Crystals that contain antimony: effective electron mass and band gap

This screening covers 6 crystals that contain antimony. For each crystal, the effective electron mass and band gap were computed at the HISS level using the unnamed code.

<table>
<tr><th>crystal</th><th>structure</th><th>electron mass (mₑ)</th><th>band gap (eV)</th></tr>
<tr><td>LiScRhSb</td><td>F-43m</td><td>0.39</td><td>1.215</td></tr>
<tr><td>LiYRhSb</td><td>F-43m</td><td>0.31</td><td>1.050</td></tr>
<tr><td>AlIn6Sb7</td><td>R3</td><td>0.05</td><td>1.000</td></tr>
<tr><td>LiLuRhSb</td><td>F-43m</td><td>0.28</td><td>0.975</td></tr>
<tr><td>In6BSb7</td><td>R3</td><td>0.05</td><td>0.909</td></tr>
<tr><td>GaIn6Sb7</td><td>R3</td><td>0.04</td><td>0.764</td></tr>
</table>

Of all crystals listed, LiScRhSb has the largest effective electron mass (0.39 mₑ). GaIn6Sb7 has the smallest effective electron mass (0.04 mₑ). There is a tendency for band gap and effective electron mass to move in the same direction. Crystals with a larger band gap mostly show a larger effective electron mass. An example against the trend is AlIn6Sb7. Its band gap of 1.000 eV exceeds the 0.975 eV of LiLuRhSb. Its effective electron mass of 0.05 mₑ is nonetheless smaller than that of LiLuRhSb, which is 0.28 mₑ. Of the crystals listed, 3 contain indium. These have a mean effective electron mass of 0.05 mₑ, compared with 0.33 mₑ for the remainder.

Some of these crystals exist only on paper. Calculations of this kind do not show whether all of them can be made.